Calculated values of the volume per atom and density are reported for 7 crystals of space group P6/mmm. VASP was used throughout, with BLYP+D3(BJ) as the method. The mean atomic mass is included for reference and is derived from the chemical formula rather than from the calculations.

| crystal | volume per atom (Å³) | mean atomic mass (u) | density (g/cm³) |
|---|---|---|---|
| TiB2 | 8.2 | 23 | 4.7 |
| MgB2 | 9.0 | 15 | 2.8 |
| HfB2 | 9.7 | 67 | 11.4 |
| ZrB2 | 10.0 | 38 | 6.3 |
| YbRu3B2 | 12.9 | 83 | 10.7 |
| Mo | 16.3 | 96 | 9.8 |
| YbSi2 | 17.8 | 76 | 7.1 |

Of all entries, YbSi2 shows the largest volume per atom (17.8 Å³) and TiB2 the smallest (8.2 Å³). On the whole, crystals with a higher mean atomic mass are found to have a larger volume per atom. This tendency does not hold for TiB2 and MgB2. Although TiB2 has the higher mean atomic mass of the two (23 u against 15 u), its volume per atom, 8.2 Å³, is smaller than that of MgB2, 9.0 Å³. Down the group, the volume per atom varies without a consistent direction: TiB2 8.2 Å³, ZrB2 10.0 Å³, HfB2 9.7 Å³.